Crystals of three elements and their calculated entropy at 298 K, Poisson's ratio and heat capacity at 300 K

For 8 crystals of three elements, the entropy at 298 K, Poisson's ratio and heat capacity at 300 K given in the table were obtained from PET-OMAD-S calculations performed with UPET. Unlike the other columns, the mean atomic mass was obtained from the formula rather than from the calculations.

| crystal | structure | mean atomic mass (u) | entropy at 298 K (J/(K·mol of atoms)) | Poisson's ratio | isobaric heat capacity at 300 K (J/(K·mol of atoms)) |
|---|---|---|---|---|---|
| KNaSe | half-Heusler | 47.02 | 42.59 | 0.3474 | 26 |
| ScInN2 | R-3m | 46.95 | 20.06 | 0.2580 | 21 |
| ScCuAs2 | P4/nmm | 64.59 | 33.77 | 0.2694 | 24 |
| LiAg3Br4 | Pm-3m | 81.27 | 50.19 | 0.3872 | 26 |
| Ba5Se4S | Immm | 103.46 | 45.83 | 0.2729 | 25 |
| SiSnC2 | P-4m2 | 42.70 | 14.78 | 0.2541 | 17 |
| Cs3RbF4 | Pm-3m | 70.02 | 46.00 | 0.2921 | 26 |
| LuRu2Si2 | I4/mmm | 86.66 | 29.72 | 0.3197 | 22 |

In general, a higher heat capacity at 300 K goes along with a higher Poisson's ratio in this set. For Ba5Se4S and LuRu2Si2 the tendency does not hold. With 25 J/(K·mol of atoms), the heat capacity at 300 K of Ba5Se4S is higher than the 22 J/(K·mol of atoms) of LuRu2Si2, yet its Poisson's ratio, 0.2729, is lower than 0.3197. Of all entries, LiAg3Br4 shows the highest Poisson's ratio, 0.3872, and SiSnC2 the lowest, 0.2541.